# Calculated minimum direct gap, electron affinity and mean nearest-neighbour distance of films that contain hafnium

The following table holds the minimum direct gap, electron affinity and mean nearest-neighbour distance of 10 films that contain hafnium. The values come from calculations in SIESTA with PBEsol.

| crystal | crystal structure | film | minimum direct gap (eV) | electron affinity (eV) | mean nearest-neighbour distance (Å) |
|---|---|---|---|---|---|
| Hf3Sn2O10(100) | – | 9 Å, Sn at the surface | 0.6 | 5.10 | 2.0883 |
| ZrHfSe4(100) | I-4m2 | 7.9 Å | 0.7 | 5.01 | 2.5506 |
| Hf2Ti2SeO7(100) | – | 12 Å, Se at the surface | 1.3 | 4.71 | 1.9572 |
| Hf3Ti2O10(100) | – | 9 Å, Ti at the surface | 1.5 | 4.26 | 1.9774 |
| HfO2(010) | P2_1/c | 7.7 Å | 2.3 | 1.25 | 2.0033 |
| ZrHfO4(010) | Cmmm | 10.4 Å | 3.0 | 3.98 | 2.0217 |
| Zr2Hf3O10(100) | – | 9 Å, Zr at the surface | 3.0 | 1.93 | 2.0599 |
| HfTiO4(100) | – | 12 Å, O at the surface | 3.5 | 3.70 | 1.8969 |
| BaLaYHfO6(001) | – | 9 Å, Y at the surface | 3.6 | 1.00 | 2.1598 |
| BaLaScHfO6(001) | – | 9 Å, Sc at the surface | 3.7 | 1.98 | 2.1139 |

Within this table, knowing the mean nearest-neighbour distance of a crystal does not indicate its electron affinity. In the table, the mean nearest-neighbour distance of ZrHfSe4(100) (2.5506 Å) is the largest, and that of HfTiO4(100) (1.8969 Å) the smallest. The mean nearest-neighbour distance of HfO2(010), 2.0033 Å, is close to that of ZrHfO4(010), 2.0217 Å. Their electron affinities differ clearly: 1.25 eV against 3.98 eV.